## Films with (110) faces: density of states near the Fermi level and work function

This section collects density of states near the Fermi level and work function for 9 films with (110) faces. All values are my own PBE results from Quantum ESPRESSO. Before these calculations, I relaxed all structures with PBEsol.

```
crystal,crystal structure,film,DOS within 0.2 eV of the Fermi level (states/eV per atom),work function (eV)
Ta5Nb9Au6(110),–,"12 Å, Au at the surface",1.0,4.6
AgRh4(110),–,"13 Å, Ag at the surface",1.1,4.3
CdPtPb(110),half-Heusler,11.5 Å,0.5,4.2
Ti(110),fcc,5.7 Å,1.8,3.4
Rh4Ru(110),–,"13 Å, Ru at the surface",1.5,4.5
LaIrP(110),I4_1md,7.3 Å,0.5,3.4
AgSe(110),zinc blende,12.4 Å,0.9,5.8
WSi2(110),I4/mmm,11.3 Å,0.5,4.3
AlIr(110),CsCl type,8.5 Å,0.4,5.1
```

Sorting by density of states near the Fermi level does not bring the work function into any clear order.